## Overview of bulk modulus, mean nearest-neighbour distance, density of states near the Fermi level and formation energy in crystals of space group I4/mmm

The bulk modulus, mean nearest-neighbour distance, density of states near the Fermi level and formation energy shown here for 6 crystals of space group I4/mmm come from PBE calculations run in VASP 6.6.1.

<table>
<tr><th>crystal</th><th>bulk modulus (GPa)</th><th>mean nearest-neighbour distance (Å)</th><th>DOS within 0.2 eV of the Fermi level (states/eV per atom)</th><th>formation energy (eV/atom)</th></tr>
<tr><td>Sc2BN3</td><td>118</td><td>1.6616</td><td>0.05</td><td>-0.788</td></tr>
<tr><td>Al2Ni</td><td>124</td><td>2.5502</td><td>0.27</td><td>-0.397</td></tr>
<tr><td>CuPdSn</td><td>111</td><td>2.6837</td><td>0.37</td><td>-0.263</td></tr>
<tr><td>CoSi2</td><td>171</td><td>2.3382</td><td>0.37</td><td>-0.116</td></tr>
<tr><td>NbMo2</td><td>230</td><td>2.7579</td><td>0.49</td><td>-0.114</td></tr>
<tr><td>Pt4Ru</td><td>263</td><td>2.7341</td><td>1.25</td><td>-0.012</td></tr>
</table>

Mean nearest-neighbour distance ranges from 1.6616 Å for Sc2BN3 to 2.7579 Å for NbMo2. The table shows a tendency for a higher density of states near the Fermi level to go along with a larger mean nearest-neighbour distance. Compared with Al2Ni, CoSi2 has the higher density of states near the Fermi level (0.37 states/eV per atom against 0.27 states/eV per atom), yet its mean nearest-neighbour distance, at 2.3382 Å against 2.5502 Å, is smaller.